Below are 12 crystals of space group P3m1. For each, mean nearest-neighbour distance, minimum direct gap and density were computed with r2SCAN+D3(BJ)-ATM in the unnamed code.

```
crystal      mean nearest-neighbour distance (Å)  minimum direct gap (eV)  density (g/cm³)
Cd4SeS3                                     2.55                      1.2            5.004
Al2GaP3                                     2.36                      2.6            2.959
MgZn2SeS2                                   2.37                      2.4            3.858
Cd4TeSe3                                    2.67                      0.6            5.632
SiSeS                                       2.37                      1.8            3.849
GaBPN                                       1.77                      0.8            4.454
Si5SnC6                                     1.89                      2.8            4.110
Ga3InTe2Se2                                 2.56                      0.6            5.307
Al2GaAs3                                    2.45                      1.7            4.268
KLaZnH6                                     1.97                      2.1            4.174
Zn4TeSe3                                    2.47                      1.1            5.440
Al2GaSb3                                    2.65                      0.9            4.681
```

Density and minimum direct gap run in opposite directions, as a rule. A higher density mostly comes with a smaller minimum direct gap. Cd4SeS3 breaks the tendency. With 5.004 g/cm³, its density is higher than the 4.454 g/cm³ of GaBPN. Its minimum direct gap of 1.2 eV is larger than the 0.8 eV of GaBPN. Compare also Si5SnC6 and SiSeS. Si5SnC6 has the higher density: 4.110 g/cm³, while SiSeS has 3.849 g/cm³. Its minimum direct gap is nevertheless larger: 2.8 eV, while SiSeS has 1.8 eV.